Longitudinal speed of sound, mean nearest-neighbour distance, formation energy and Young's modulus of crystals of space group Pm-3m

Below you find the longitudinal speed of sound, mean nearest-neighbour distance, formation energy and Young's modulus of 13 crystals of space group Pm-3m. None of these values were measured. They were calculated with PET-OMAD-S in UPET 0.3.1.

```
crystal   longitudinal speed of sound (km/s)  mean nearest-neighbour distance (Å)  formation energy (eV/atom)  Young's modulus (GPa)
Ti3GaN4                                9.644                               2.1078                     −1.4277                    457
HfV3C4                                 7.881                               2.1326                     −0.5193                    419
Ta3NbC4                                6.197                               2.2213                     −0.6756                    383
ZrTi3C4                                8.747                               2.2055                     −0.8484                    354
Sc4S3N                                 7.506                               2.4952                     −1.8516                    188
Cd3PbS4                                4.062                               2.7656                     −0.4981                     81
Ge3PbSe4                               3.925                               2.8670                     −0.2520                     74
Sr3MgSe4                               4.314                               3.0315                     −1.7828                     70
BaPb3Se4                               3.164                               3.1174                     −0.8884                     55
Ba3PbSe4                               3.412                               3.2302                     −1.6423                     53
BaPb3Te4                               2.962                               3.2953                     −0.6829                     47
K3AgCl4                                3.857                               3.0077                     −1.5322                     29
K4HI3                                  2.821                               3.4263                     −1.1827                     17
```

- Let us start with the Young's modulus. Ti3GaN4 has the highest Young's modulus in the table, at 457 GPa. K4HI3 has the lowest, at 17 GPa.
- Now compare the Young's modulus with the mean nearest-neighbour distance. Crystals with a higher Young's modulus mostly have a smaller mean nearest-neighbour distance. This is a tendency, not a strict rule.
- Be careful with this trend. For BaPb3Se4, the Young's modulus is 55 GPa and the mean nearest-neighbour distance is 3.1174 Å. For K3AgCl4, the Young's modulus is 29 GPa and the mean nearest-neighbour distance is 3.0077 Å. Here the higher Young's modulus comes with a mean nearest-neighbour distance that is larger.
- The table contains 3 crystals that contain carbon. For these, the mean Young's modulus comes to 385 GPa. For all others it comes to 107 GPa.